For 10 crystals of space group P4/mmm, the mean nearest-neighbour distance, density and formation energy were calculated with PBEsol in the unnamed plane-wave code. The values are given below. The mean atomic mass requires no calculation beyond the formula.

| crystal | mean nearest-neighbour distance (Å) | density (g/cm³) | mean atomic mass (u) | formation energy (eV/atom) |
|---|---|---|---|---|
| ZrHfS4 | 2.67 | 5.6 | 66.3 | −1.328 |
| Ti2ZnPd | 2.70 | 7.3 | 66.9 | −0.354 |
| In2CoCu | 2.70 | 9.5 | 88.0 | 0.103 |
| La6MgZn | 3.44 | 6.4 | 115.4 | −0.041 |
| NiIr3 | 2.61 | 20.0 | 158.8 | 0.025 |
| ZrTiO4 | 2.12 | 5.6 | 33.8 | −3.134 |
| Ba2Ti3SnO9 | 2.13 | 6.1 | 45.4 | −2.907 |
| TiMo3 | 2.70 | 9.1 | 83.9 | −0.125 |
| KSrHf2O6 | 2.23 | 6.9 | 58.0 | −2.963 |
| Fe6PdPt | 2.58 | 10.7 | 79.6 | 0.033 |

Of all entries, the mean nearest-neighbour distance is largest for La6MgZn, at 3.44 Å, and smallest for ZrTiO4, at 2.12 Å. A tendency is seen for the mean nearest-neighbour distance to be larger in crystals whose mean atomic mass is higher. NiIr3 and Ti2ZnPd run against this. NiIr3 has the higher mean atomic mass (158.8 u against 66.9 u), but its mean nearest-neighbour distance, 2.61 Å, is smaller than the 2.70 Å of Ti2ZnPd.